For 7 crystals that contain sulfur, the mean nearest-neighbour distance, density and density of states near the Fermi level were calculated with PBEsol+D3(BJ)-ATM, using the unnamed plane-wave code. The results are collected in the following table. The mean atomic mass listed in the table followed from the formula alone, not from the calculations.

\begin{tabular}{lrrrrr}
\hline
crystal & structure & mean nearest-neighbour distance (Å) & density (g/cm³) & mean atomic mass (u) & DOS within 0.2 eV of the Fermi level (states/eV per atom) \\
\hline
TiReS4 & P-6m2 & 2.38 & 6.00 & 60.4 & 0.71 \\
VPtSe3S & P3m1 & 2.45 & 7.72 & 85.8 & 0.43 \\
TaS2 & P6\_3/mmc & 2.45 & 7.54 & 81.7 & 0.75 \\
TiPtSe3S & P3m1 & 2.47 & 7.42 & 85.3 & 0.31 \\
TaS2 & rutile & 2.39 & 7.05 & 81.7 & 0.47 \\
TaS2 & fluorite & 2.56 & 7.86 & 81.7 & 1.29 \\
ReMoS4 & P-6m2 & 2.38 & 7.02 & 68.4 & 0.48 \\
\hline
\end{tabular}

In most cases, a crystal with a larger mean nearest-neighbour distance than another also had a higher density. An exception was found in TiPtSe3S and VPtSe3S. Although the mean nearest-neighbour distance was larger for TiPtSe3S (2.47 Å) than for VPtSe3S (2.45 Å), the density of TiPtSe3S was lower: 7.42 g/cm³ against 7.72 g/cm³.